Computed density, mean nearest-neighbour distance and formation energy for crystals that contain oxygen

For 10 crystals that contain oxygen, the table gives the density, mean nearest-neighbour distance and formation energy as obtained from MACE-MPA-0 calculations carried out with MACE 0.3.16. The column with the mean atomic mass is taken from the formula of each crystal rather than computed.

```
crystal,density (g/cm³),mean nearest-neighbour distance (Å),formation energy (eV/atom),mean atomic mass (u)
BaTaNO2 (P4/mmm),8.479,2.25,-2.42,72.86
EuNbO3 (cubic perovskite),7.148,2.21,-2.88,58.57
Ba3Ta2SnO9 (P6_3/mmc),6.770,2.19,-2.84,69.11
La3Ti2N3O4 (Immm),6.367,2.16,-2.61,51.54
Mg3CuO4 (C2/m),4.296,2.10,-2.22,25.06
LuGaO3 (Imm2),8.537,2.01,-2.82,58.54
LaNbO4 (I4_1/a),5.636,2.00,-3.28,49.30
MgZn3O4 (Cm),4.785,1.99,-1.87,35.56
TiGeO4 (P-6m2),2.214,1.76,-2.45,30.75
HfSiO4 (Fmmm),3.124,1.73,-3.15,45.10
```

On the whole, the mean nearest-neighbour distance is larger where the mean atomic mass is higher. The trend does not hold for HfSiO4 and Mg3CuO4. With 45.10 u, HfSiO4 has the higher mean atomic mass (against 25.06 u for Mg3CuO4), but its mean nearest-neighbour distance is smaller: 1.73 Å against 2.10 Å.